### Defect formation energy and maximum shift of a host atom of point defects in crystals that contain chlorine

I calculated the defect formation energy and maximum shift of a host atom of 15 point defects in crystals that contain chlorine with SevenNet-l3i5 in SevenNet 0.13.0, and the results are in the table below.

```
crystal      crystal structure                                                                      defect  defect formation energy (eV)  max. shift of a host atom (Å)
KNaCl2                    R-3m                                            O interstitial, cell of 29 atoms                           1.1                           0.53
Na3I2Cl                  P-3m1                                           Na interstitial, cell of 25 atoms                          -0.2                           0.40
CsCl                 CsCl type                                                Cs vacancy, cell of 31 atoms                          -0.7                           0.22
TlCl                 rock salt                                                Tl vacancy, cell of 31 atoms                          -1.0                           0.08
CaClF                        –                            F vacancy (site 1 of 3), sheet, cell of 35 atoms                           4.5                           0.43
Na6BrCl5                  C2/m                        Na vacancy (next to 1 Br and 5 Cl), cell of 35 atoms                           3.6                           0.17
LaTeCl                    Pnma                                                Te vacancy, cell of 23 atoms                           2.4                           0.28
K2NaCl3                  P-3m1      Na vacancy, −1.2% biaxial strain in the (0001) plane, cell of 23 atoms                           3.8                           0.19
PbClF                   P4/nmm                                                Pb vacancy, cell of 23 atoms                           5.2                           0.27
CsMgCl3               P6_3/mmc                                                Cs vacancy, cell of 29 atoms                           4.0                           0.07
LaBi2ClO4               P4/mmm                                            O interstitial, cell of 33 atoms                           1.2                           0.26
Cs4TiGeCl12               R-3m                                            O interstitial, cell of 37 atoms                           0.4                           1.10
LiCl                      Immm  Cl interstitial, +1.6% biaxial strain in the (110) plane, cell of 33 atoms                           2.4                           1.24
Li6BrCl5                  P2/m                                  Li vacancy (site 4 of 4), cell of 23 atoms                           3.9                           0.19
BaClF                   P4/nmm                                                Cl vacancy, cell of 23 atoms                           3.3                           0.06
```

Of all the crystals here, the Cl interstitial in LiCl has the largest maximum shift of a host atom (1.24 Å), while the Cl vacancy in BaClF has the smallest (0.06 Å). The defect formation energy does not follow the maximum shift of a host atom in any obvious pattern here. The defects are neutral, and their energies are for atoms exchanged with the pure elements.